This table holds calculated effective hole mass, effective electron mass and band gap for 18 crystals of three elements. The method was LDA, run in SIESTA 5.4.2. The structures used here come from an earlier relaxation with r2SCAN+D3(BJ). The mean atomic mass was worked out from the formula. The calculations did not produce it.

```
crystal   structure  hole mass (mₑ)  electron mass (mₑ)  mean atomic mass (u)  band gap (eV)
In6Se5S          Cm            0.11               0.070                  93.0           0.31
Bi4Te3S3        R3m            0.33               0.226                 131.5           0.36
HgPbTe2         R3m            0.40               0.259                 165.7           0.41
In2SeS          R3m            0.15               0.088                  85.2           0.41
Hf2Se3S          Pm            0.25               0.438                 104.3           0.45
Ga2InSe3         Cm            0.16               0.085                  81.9           0.48
Hf3Se5S        P31m            0.31               0.461                 106.9           0.53
SnSeS            Cm            0.42               0.346                  76.6           0.67
MoTeSe          R3m            1.10               0.604                 100.8           0.68
MgSn5O6          Cm            0.85               0.333                  59.5           0.72
Mo2TeSe3       Imm2            1.13               0.726                  92.7           0.74
Sb4Se3S3         Pm            0.98               0.390                  82.0           0.85
Ga3Te2S        C2/m            0.43               0.294                  82.7           0.91
GaInS2         P3m1            0.38               0.158                  62.2           0.92
Si3GeS8       I-42m            0.89               0.525                  34.4           0.99
W4Se7S          R3m            0.83               0.543                 110.0           1.00
GaB7N8         Imm2            0.81               0.571                  16.1           1.13
ZnSn3O4        I4mm            1.02               0.341                  60.7           1.21
```

Mo2TeSe3 has the largest effective electron mass in the table, at 0.726 mₑ. In6Se5S has the smallest, at 0.070 mₑ. In most pairs of crystals, the one with the larger effective electron mass also has the larger effective hole mass. Hf2Se3S and Ga3Te2S break the tendency. With 0.438 mₑ, the effective electron mass of Hf2Se3S is larger than the 0.294 mₑ of Ga3Te2S. Its effective hole mass, 0.25 mₑ, is smaller than the 0.43 mₑ of Ga3Te2S. The effective electron mass is almost equal for SnSeS (0.346 mₑ) and ZnSn3O4 (0.341 mₑ). The effective hole mass is not: 0.42 mₑ for SnSeS, 1.02 mₑ for ZnSn3O4.